For 20 crystals that contain nitrogen, the formation energy, volume per atom and density were computed with SevenNet-l3i5 using SevenNet, and the results are collected in the following table. Unlike the other columns, the mean atomic mass is obtained directly from the composition.

```
crystal,mean atomic mass (u),formation energy (eV/atom),volume per atom (Å³),density (g/cm³)
AlBN2 (P3m1),16.45,-0.941,8.347,3.273
HfTi4N5 (C2/m),44.00,-1.770,10.056,7.266
NbVCN (P3m1),42.47,-0.707,10.181,6.926
NbMoCN (P4/mmm),53.72,-0.363,10.786,8.270
Mg2ZnAl2Si3N8 (Pm),22.77,-1.034,10.791,3.503
ZrWMo2N4 (P-3m1),65.37,-0.565,10.819,10.034
NbN (P6_3/mmc),53.46,-0.905,11.095,8.001
YAlBN3 (P3m1),28.12,-0.691,11.569,4.036
Sc3AlIn2N6 (Pmm2),39.63,-0.988,11.635,5.655
Ti3AlN2 (P6_3/mmc),33.10,-1.430,11.988,4.585
Zr4NbN5 (R-3m),52.78,-1.556,12.024,7.290
HfIn3N4 (Pm-3m),72.37,-0.139,12.601,9.537
Al2Ga2PN3 (Pm),33.30,-0.633,13.056,4.235
In3BN4 (P3m1),51.41,0.215,13.611,6.272
ZnSnN2 (Pna2_1),53.03,-0.003,13.955,6.310
AlGaIn4N6 (Cm),53.34,-0.254,14.306,6.191
Hf2GeN4 (P2_1/m),69.38,-1.027,14.921,7.721
In8AsN7 (Cm),68.22,0.105,17.422,6.502
Sn3N4 (P31c),58.88,0.266,17.526,5.579
Y2ZrS2N2 (P-6m2),51.60,-1.481,19.008,4.508
```

A broad positive relation between mean atomic mass and density is observed: a higher mean atomic mass mostly goes with a higher density. A counterexample is Sn3N4, whose mean atomic mass (58.88 u) is higher than that of HfTi4N5 (44.00 u) but whose density (5.579 g/cm³) is lower than the value for HfTi4N5 (7.266 g/cm³).

The volume per atom is 17.526 Å³ for Sn3N4 and 10.056 Å³ for HfTi4N5. This difference accounts for the lower density of Sn3N4, even though its atoms are heavier. AlGaIn4N6 and NbVCN likewise depart from the tendency. The mean atomic mass of AlGaIn4N6 is higher (53.34 u versus 42.47 u), but its density of 6.191 g/cm³ is lower than the 6.926 g/cm³ obtained for NbVCN. The lower density of AlGaIn4N6 compared with NbVCN is explained by its volume per atom of 14.306 Å³, against 10.181 Å³, which outweighs its heavier atoms. Separating the 7 crystals that contain aluminium from the others gives mean densities of 4.497 g/cm³ and 7.247 g/cm³, respectively.